## Ionisation energy, electron affinity and band gap of films that contain magnesium

Each row is one of 11 films that contain magnesium. The columns give the ionisation energy, electron affinity and band gap. These are calculated values, obtained with PBE0@PBE in GPAW. Structure relaxation was done with PBEsol prior to the calculations listed here.

```
crystal	crystal structure	film	ionisation energy (eV)	electron affinity (eV)	band gap (eV)
MgCdSe2(110)	I-42d	10.6 Å	6.974	3.5	3.52
MgZnO2(11-20)	R3m	9.7 Å	7.420	3.0	4.40
MgGeO3(10-11)	R-3	8.2 Å	7.628	2.8	4.78
Mg3P2(11-20)	P-3m1	8.3 Å	5.107	2.8	2.27
Mg2PCl(11-20)	P-6m2	11.2 Å	5.841	2.8	3.07
MgZnSe2(11-20)	P3m1	4.1 Å	7.322	2.7	4.61
MgZn2CdTe4(010)	Cm	4.4 Å	6.346	2.5	3.84
MgZnTe2(11-20)	R3m	4.4 Å	6.555	2.4	4.13
MgO(110)	rock salt	8.9 Å	6.385	2.0	4.39
MgSiN2(100)	Pna2_1	13.2 Å	6.122	1.8	4.30
NaMgF3(100)	Pnma	11.0 Å	10.340	1.5	8.88
```

Crystals with a higher ionisation energy mostly have a larger band gap as well. There are exceptions. One exception is MgCdSe2(110). It has a higher ionisation energy than MgSiN2(100) (6.974 eV against 6.122 eV), but its band gap is smaller (3.52 eV against 4.30 eV).